Calculated band gap and volume per atom of crystals that contain oxygen

The table lists the band gap and volume per atom of 8 crystals that contain oxygen, calculated with optB88-vdW in CP2K.

| crystal | structure | band gap (eV) | volume per atom (Å³) |
|---|---|---|---|
| LiAlO2 | I-42d | 5.2 | 10.2 |
| ZrHfSn2O8 | Pmmm | 1.7 | 12.7 |
| LaCuO2 | R-3m | 2.7 | 18.5 |
| Ba2ZrO4 | I4/mmm | 3.1 | 17.4 |
| TiWO4 | Cmmm | 0.0 | 11.0 |
| SO2 | Aea2 | 2.5 | 17.2 |
| Bi2TeO2 | R3m | 0.5 | 22.6 |
| GaAgO2 | R-3m | 0.5 | 12.6 |

In this set, LiAlO2 has the smallest volume per atom, 10.2 Å³, and Bi2TeO2 the largest, 22.6 Å³. A plot of the band gap against the volume per atom would show no clear trend for this set.